For 8 crystals of space group Amm2 that contain germanium I calculated the density and volume per atom with PBE, using CP2K, and collected the results below. Expect the densities here to be slightly low: PBE usually puts volumes a bit above measured values.

| crystal | density (g/cm³) | volume per atom (Å³) |
|---|---|---|
| Hf3CoPd2Ge3 | 11.410 | 16.576 |
| W2Mo2Si5Ge3 | 8.854 | 14.345 |
| Nb2Mo2Si5Ge3 | 6.806 | 14.965 |
| Ti2TaNiPd2Ge3 | 9.162 | 15.428 |
| NbWSi2Ge2 | 8.719 | 15.178 |
| Ti2TaNi3Ge3 | 8.693 | 14.235 |
| WMoSi2Ge2 | 9.154 | 14.549 |
| PtWGe | 15.476 | 16.151 |

There is a rough trend. A larger volume per atom usually comes with a higher density. Nb2Mo2Si5Ge3 and W2Mo2Si5Ge3 go against this. Nb2Mo2Si5Ge3 has the larger volume per atom of the two (14.965 Å³ against 14.345 Å³), yet its density is lower: 6.806 g/cm³ against 8.854 g/cm³. Density is the mean atomic mass divided by the volume per atom. With mass in u and volume in Å³, multiplying by 1.6605 gives g/cm³. Averaged over the 4 crystals that contain silicon, the density is 8.383 g/cm³. For the rest it is 11.185 g/cm³. PtWGe has the highest density in the table at 15.476 g/cm³, and Nb2Mo2Si5Ge3 the lowest at 6.806 g/cm³.